For 7 crystals that contain sulfur, the effective hole masses were computed with optB86b-vdW using VASP 6.6.1, and the results are collected in the following table. The geometries were taken from an earlier relaxation with PBE. The mean atomic mass listed for each crystal is fixed by its formula rather than computed.

\begin{tabular}{lrrr}
\hline
crystal & structure & mean atomic mass (u) & hole mass (mₑ) \\
\hline
Pb4Te2SeS & Pmm2 & 149.4 & 0.1 \\
Au2PbS3 & Cc & 116.2 & 0.4 \\
BaMgTeS & R3m & 80.3 & 0.5 \\
Zn8Te3Se2S3 & Pm & 72.5 & 0.2 \\
Li2HfWS6 & R3 & 56.9 & 1.0 \\
Li2TaNbS6 & R3 & 48.0 & 0.7 \\
Mg2ZrTiS6 & R3 & 38.0 & 0.6 \\
\hline
\end{tabular}

Of the crystals listed, Li2HfWS6 has the largest effective hole mass, 1.0 mₑ, and Pb4Te2SeS has the smallest effective hole mass, 0.1 mₑ. When the crystals are compared in pairs, the one with the higher mean atomic mass usually has the smaller effective hole mass. A counterexample is Li2HfWS6, whose mean atomic mass (56.9 u) is higher than that of Mg2ZrTiS6 (38.0 u) but whose effective hole mass (1.0 mₑ) is larger than the value for Mg2ZrTiS6 (0.6 mₑ). Averaged over the 3 crystals that contain tellurium, the effective hole mass is 0.3 mₑ. For the remaining crystals the mean is 0.7 mₑ.